### Computed band gaps for crystals that contain aluminium

Calculations with LMBJ, performed in VASP 6.6.1, provide the band gaps of the 14 crystals that contain aluminium shown below. The geometries come from an earlier relaxation with HSE06. Unlike the other columns, the mean atomic mass is derived from the formula rather than from the calculations.

```
crystal     structure  band gap (eV)  mean atomic mass (u)
AlAgSe2         I-42d          2.356                  73.2
AlCuO2           R-3m          2.168                  30.6
AlAgTe2         I-42d          1.992                  97.5
AlAuS2           P3m1          1.862                  72.0
AlGaCu2O4        P2/m          1.770                  36.0
AlGaCu2O4        P2/c          1.764                  36.0
Al2CuAuSe4        I-4          1.375                  78.8
Al3Ga5P4N4         P1          1.305                  38.1
Al5Ga3P4N4         P1          1.204                  32.8
Al7GaP4N4          P1          1.076                  27.4
Al2PN              Cm          1.008                  24.7
AlB2SbP2         P3m1          0.949                  38.7
AlB2SbAsP          Cm          0.914                  46.0
AlB2SbAs2        P3m1          0.824                  53.4
```

Of the crystals listed, AlAgSe2 has the largest band gap, at 2.356 eV, and AlB2SbAs2 has the smallest, at 0.824 eV. For the crystals listed, the mean atomic mass varies without any clear dependence on the band gap.